Point defects in crystals that contain zirconium: density of states near the Fermi level and change in volume per atom

The following table gives calculated values of density of states near the Fermi level and change in volume per atom for 12 point defects in crystals that contain zirconium. All calculations used rSCAN and were run in VASP.

| crystal | crystal structure | defect | DOS within 0.4 eV of the Fermi level (states/eV per atom) | change in volume (%) |
|---|---|---|---|---|
| ZrTiVN3 | P3m1 | 16.7% Cl | 0.5 | 11.3 |
| ZrV2CN2 | P3m1 | 25% S | 0.6 | 9.2 |
| Zr3O | P6_322 | S-doped, cell of 24 atoms | 0.6 | 3.6 |
| Zr2HfCN2 | P3m1 | 25% P | 0.3 | 3.6 |
| ZrHf2C3 | P2/m | 16.7% B | 0.2 | 1.8 |
| Zr3Tl | Pm-3n | Bi-doped, cell of 32 atoms | 1.0 | 0.3 |
| ZrHf2Ti2N5 | I4/mmm | 20% O | 0.3 | -0.1 |
| Zr2TiPdSi4 | Pm | 25% Ga | 0.5 | -0.3 |
| ZrNb2 | cubic Laves | 25% Hf | 1.6 | -0.5 |
| LiYZrHf | P3m1 | 25% Ta | 1.0 | -2.1 |
| ZrHf5N6 | P-6m2 | 20% W | 0.3 | -2.3 |
| Zr2AlAsTe2 | P-4m2 | Pb-doped, cell of 24 atoms | 0.3 | -4.1 |

The change in volume per atom is largest for ZrTiVN3 with 16.7% Cl and smallest for Pb-doped Zr2AlAsTe2, at 11.3 % and -4.1 % respectively. Within this set, the change in volume per atom does not follow the density of states near the Fermi level in any clear way. Split the table into the 5 crystals that contain nitrogen and the rest. The mean change in volume per atom is 4.3 % for the first group and -0.2 % for the second.